**Crystals that contain palladium: bulk modulus, formation energy, volume per atom and Young's modulus**

Here we have 10 crystals that contain palladium, and the table gives their bulk modulus, formation energy, volume per atom and Young's modulus as we calculate them with PET-OMAD-S in UPET.

```
crystal    structure  bulk modulus (GPa)  formation energy (eV/atom)  volume per atom (Å³)  Young's modulus (GPa)
Li2GaPd        F-43m                72.7                     -0.5374                13.581                     74
LiPd7          Fm-3m               171.3                     -0.1550                14.231                    139
PdSi4           Ccce               129.0                     -0.1113                15.042                    138
PdPtSiGe          Cm               159.9                     -0.6019                15.336                    151
Pd3Sn     Cu3Au type               169.2                     -0.5463                15.668                    169
Ag3Pd     Cu3Au type               130.1                     -0.0409                16.030                    112
Pd4SeS7           R3               102.0                     -0.3023                17.114                     47
InPd2As       Pmn2_1               122.5                     -0.4626                17.408                     98
PdTe       rock salt               109.3                     -0.2559                21.002                     77
PdPtTe2        P-3m1               115.2                     -0.2745                21.384                     65
```

Sorting by formation energy doesn't sort the crystals by Young's modulus in any clear way. With -0.5374 eV/atom for Li2GaPd and -0.5463 eV/atom for Pd3Sn, the formation energy barely differs, yet we get 74 GPa and 169 GPa for the Young's modulus.